Mean nearest-neighbour distances across crystals of space group P3m1

This page collects the calculated mean nearest-neighbour distances of 15 crystals of space group P3m1, obtained with PBE+D3(BJ) in VASP. The mean atomic mass follows from the formula alone and was not calculated.

<table>
<tr><th>crystal</th><th>mean atomic mass (u)</th><th>mean nearest-neighbour distance (Å)</th></tr>
<tr><td>HfTiSe2S2</td><td>74.74</td><td>2.518</td></tr>
<tr><td>Ga4Te3S</td><td>86.72</td><td>2.523</td></tr>
<tr><td>Ga3InTeSe3</td><td>86.06</td><td>2.546</td></tr>
<tr><td>TiWSeS3</td><td>67.81</td><td>2.435</td></tr>
<tr><td>Ta4Se7O</td><td>107.72</td><td>2.516</td></tr>
<tr><td>Ta2NbMoSe8</td><td>98.54</td><td>2.579</td></tr>
<tr><td>Hf2TaSe3S3</td><td>96.78</td><td>2.555</td></tr>
<tr><td>Nb2ReWS8</td><td>67.70</td><td>2.429</td></tr>
<tr><td>In3B5N8</td><td>31.91</td><td>1.808</td></tr>
<tr><td>VMoTe2S2</td><td>77.70</td><td>2.485</td></tr>
<tr><td>PtPBr</td><td>101.99</td><td>2.480</td></tr>
<tr><td>Zr2TaSnSe3S5</td><td>73.28</td><td>2.588</td></tr>
<tr><td>AlPN2</td><td>21.49</td><td>1.812</td></tr>
<tr><td>Nb2Mo2SeS7</td><td>56.76</td><td>2.443</td></tr>
<tr><td>Zn2AsBr</td><td>71.40</td><td>2.437</td></tr>
</table>

The largest mean nearest-neighbour distance belongs to Zr2TaSnSe3S5 at 2.588 Å, the smallest mean nearest-neighbour distance to In3B5N8 at 1.808 Å. Where the mean nearest-neighbour distance is larger, the mean atomic mass is usually higher too. Compare Zr2TaSnSe3S5 and PtPBr: the mean nearest-neighbour distance of Zr2TaSnSe3S5 is larger (2.588 Å against 2.480 Å), but its mean atomic mass is lower (73.28 u against 101.99 u).